**Computed band gap and effective electron mass for crystals that contain calcium**

We calculated the band gap and effective electron mass of 11 crystals that contain calcium with PBE, using FLEUR, and list them in the following table. Before the property calculations, each structure was relaxed with PBEsol. The mean atomic mass is not a calculated result but follows from the chemical formula.

| crystal | structure | band gap (eV) | mean atomic mass (u) | electron mass (mₑ) |
|---|---|---|---|---|
| CaBr2 | Pnnm | 4.6 | 66.63 | 0.80 |
| CaCdF4 | Cmmm | 4.6 | 38.08 | 0.57 |
| BaCaHf2O6 | Fm-3m | 3.7 | 63.04 | 0.49 |
| CsCaH3 | cubic perovskite | 3.1 | 35.20 | 0.45 |
| Ca4S3O | Pm-3m | 2.2 | 34.06 | 0.43 |
| CaS | rock salt | 2.3 | 36.07 | 0.41 |
| CaSb2O6 | P-31m | 2.9 | 42.18 | 0.40 |
| Ca2NF | P-3m1 | 1.8 | 28.29 | 0.38 |
| CaMg2As2 | P-3m1 | 1.2 | 47.71 | 0.37 |
| CaMgGe | half-Heusler | 0.7 | 45.67 | 0.34 |
| CaCd2P2 | P-3m1 | 1.0 | 65.37 | 0.12 |

In most cases, the larger the effective electron mass, the larger the band gap. Ca4S3O runs against this trend: its effective electron mass is larger than that of CaSb2O6 (0.43 mₑ against 0.40 mₑ), yet its band gap is smaller (2.2 eV against 2.9 eV).